We calculated the outward shift of the neighbours, maximum shift of a host atom and defect formation energy of 8 tellurium vacancies in crystals that contain sulfur with PBE, using GPAW 26.7.0. The results are given in the table.

```
crystal     crystal structure                                             defect  mean outward shift of neighbours (Å)  max. shift of a host atom (Å)  defect formation energy (eV)
Ge4SnTe4S                  Cm         Te vacancy (site 1 of 4), cell of 29 atoms                                 −0.15                          0.706                           1.9
Cd5HgTe3S3                 Pm         Te vacancy (site 2 of 3), cell of 23 atoms                                 −0.14                          0.802                           2.3
B2TeS2                      –                Te vacancy, sheet, cell of 34 atoms                                 −0.05                          0.184                           0.2
Ge7Te4SeS2                 Cm         Te vacancy (site 4 of 4), cell of 41 atoms                                 −0.19                          1.004                           2.2
Cd8Te6SeS                Pmm2         Te vacancy (site 3 of 3), cell of 31 atoms                                 −0.13                          0.883                           2.3
HfTeS                       –                Te vacancy, sheet, cell of 35 atoms                                  0.35                          0.367                           2.2
Hf3Te3Se2S                  –  Te vacancy (site 2 of 3), sheet, cell of 26 atoms                                  0.30                          0.317                           2.4
Ge5Te4S                    Cm         Te vacancy (site 4 of 4), cell of 29 atoms                                 −0.12                          0.826                           2.2
```

The outward shift of the neighbours is largest for the Te vacancy in HfTeS and smallest for the Te vacancy in Ge7Te4SeS2. Where the maximum shift of a host atom is larger, the outward shift of the neighbours is usually smaller. The Te vacancy in Cd8Te6SeS and the Te vacancy in Ge4SnTe4S go against this tendency. The maximum shift of a host atom of the Te vacancy in Cd8Te6SeS is larger (0.883 Å against 0.706 Å), yet its outward shift of the neighbours is larger (−0.13 Å against −0.15 Å). For the 3 crystals that contain germanium, the mean outward shift of the neighbours is −0.15 Å, against 0.07 Å for the rest.